### A survey of Young's modulus and minimum optical phonon frequency in crystals of four elements

What follows is a table of 18 crystals of four elements, each given with its Young's modulus and minimum optical phonon frequency. None of these figures was measured: they come from calculations with GFN1-xTB, carried out in tblite.

| crystal | Young's modulus (GPa) | min. optical phonon at Γ (cm⁻¹) |
|---|---|---|
| Al4In3As3P4 (R3m) | 58.7 | 10.81 |
| GaIn5BiP5 (Pmm2) | 51.5 | 14.57 |
| Al2In3As3P2 (R3m) | 52.1 | 17.05 |
| AlGaInAs3 (Cm) | 52.8 | 20.46 |
| ReW3Se6S2 (Pm) | 75.2 | 20.61 |
| Al2Ga6As7N (P3m1) | 71.9 | 25.58 |
| Al5GaSbP5 (Cm) | 90.0 | 39.31 |
| AlGa5As5N (Pm) | 77.5 | 41.80 |
| CuAgHgI4 (P222) | 22.2 | 43.04 |
| Al2Ga5InP8 (Cm) | 95.4 | 47.25 |
| TaSi3Ge3C (Cm) | 56.7 | 52.99 |
| AlGa2As2P (I-4m2) | 81.5 | 60.92 |
| Ga2InAsP2 (I-4m2) | 83.9 | 61.41 |
| Al2GaAs2P (I-4m2) | 83.6 | 64.59 |
| AlB3AsP3 (P3m1) | 194.7 | 67.54 |
| B5SbAsP3 (R3m) | 284.5 | 81.32 |
| B4SbAs2P (P-42m) | 271.9 | 137.57 |
| B4As2PN (P-42m) | 358.1 | 207.01 |

A higher minimum optical phonon frequency usually goes along with a higher Young's modulus, although the pattern is not strict. The tendency does not hold everywhere. For CuAgHgI4, the minimum optical phonon frequency is 43.04 cm⁻¹, above the 10.81 cm⁻¹ of Al4In3As3P4, but the Young's modulus of CuAgHgI4, 22.2 GPa, is lower than that of Al4In3As3P4, 58.7 GPa. The Young's modulus ranges from 22.2 GPa for CuAgHgI4 to 358.1 GPa for B4As2PN. The 4 crystals that contain boron have a mean Young's modulus of 277.3 GPa, the others one of 68.1 GPa.